# Log entry: volume per atom and density of crystals of the CdI2 type

Here are volume per atom and density for 18 crystals of the CdI2 type. All values come from PBE calculations run in VASP.

```
crystal  volume per atom (Å³)  density (g/cm³)
Zn2O                     12.2             6.64
Ti2O                     12.3             5.02
IrRu2                    14.1            15.51
Li2Cu                    14.6             2.94
Be2Te                    16.0             5.03
Zn2S                     17.1             5.28
Sn2O                     19.9             7.04
Ge2As                    20.2             6.04
Na2N                     20.4             1.62
Bi2O                     22.3            10.76
Cd2S                     22.7             6.27
Li2Bi                    24.9             4.95
AsSe2                    25.3             5.09
WBi2                     28.1            11.85
Ca2Se                    33.2             2.65
Ba2W                     34.2             7.42
Sr2Ga                    41.2             3.29
KI2                      46.8             3.46
```

Of all crystals in the table, IrRu2 has the highest density (15.51 g/cm³) and Na2N the lowest density (1.62 g/cm³). There is no obvious pattern linking density to volume per atom among these crystals. We get density by dividing the mean atomic mass (in u) by the volume per atom (in Å³) and multiplying by 1.6605, which gives g/cm³. Among the crystals, 3 contain bismuth. Their mean density is 9.19 g/cm³, against 5.55 g/cm³ for the remaining ones.

Usually PBE overestimates volumes slightly compared with measurement, and densities are slightly low as a result.